# Data for crystals of three elements: calculated static permittivity and volume per atom

We calculated the static permittivity and volume per atom of 6 crystals of three elements with PBEsol. The calculations were run in the unnamed plane-wave code, and the results are collected in the table below. Unlike the other columns, the mean atomic mass was not calculated but simply taken from the formula.

| crystal | structure | static relative permittivity | mean atomic mass (u) | volume per atom (Å³) |
|---|---|---|---|---|
| Cs2PtCl6 | Fm-3m | 5.68 | 74.84 | 29.5 |
| MgZn3Se4 | P3m1 | 9.50 | 67.04 | 23.3 |
| HfSnO4 | Pmma | 6.72 | 60.20 | 20.3 |
| CuBSe2 | I-42d | 10.80 | 58.07 | 16.5 |
| Sr3CaO4 | Pm-3m | 62.85 | 45.87 | 16.1 |
| ScSbO3 | R3m | 12.95 | 42.94 | 14.5 |

Of the crystals listed, Sr3CaO4 has the highest static permittivity, at 62.85, and Cs2PtCl6 has the lowest static permittivity, at 5.68. Broadly, the volume per atom moves against the static permittivity: a higher static permittivity mostly goes with a smaller volume per atom. Compare MgZn3Se4 with HfSnO4: the static permittivity of MgZn3Se4 is higher (9.50 against 6.72), while its volume per atom is larger (23.3 Å³ against 20.3 Å³). This runs against the tendency. The 3 crystals that contain oxygen have a mean static permittivity of 27.51. For the others the mean is 8.66.